Formation energy and mean nearest-neighbour distance of crystals that contain aluminium: calculated values

For 10 crystals that contain aluminium, the formation energy and mean nearest-neighbour distance were computed with AM05 in VASP, and the results appear in the table. No calculation was needed for the mean atomic mass, which followed from each formula.

| crystal | structure | formation energy (eV/atom) | mean nearest-neighbour distance (Å) | mean atomic mass (u) |
|---|---|---|---|---|
| ZrHfAl6 | Cmcm | -0.4604 | 2.812 | 54 |
| MgAl | Fd-3m | 0.0604 | 2.998 | 26 |
| ZrAlGa2 | Heusler | -0.0761 | 2.835 | 64 |
| Cr4AlGa | P4/nmm | -0.1005 | 2.433 | 51 |
| Al6Co2RhRu3 | Cmmm | -0.6922 | 2.514 | 57 |
| V2AlC | R-3m | -0.4686 | 2.187 | 35 |
| Al4Ni3Pt | Pm | -0.6836 | 2.428 | 60 |
| TaAlIr2 | P4/mmm | -0.8166 | 2.633 | 148 |
| Al2GaB3Sb6 | P3m1 | 0.3313 | 2.400 | 74 |
| Cr2Al | I4/mmm | -0.1221 | 2.432 | 44 |

The formation energy ranged from -0.8166 eV/atom for TaAlIr2 to 0.3313 eV/atom for Al2GaB3Sb6. There was no obvious pattern connecting the formation energy to the mean atomic mass in this set.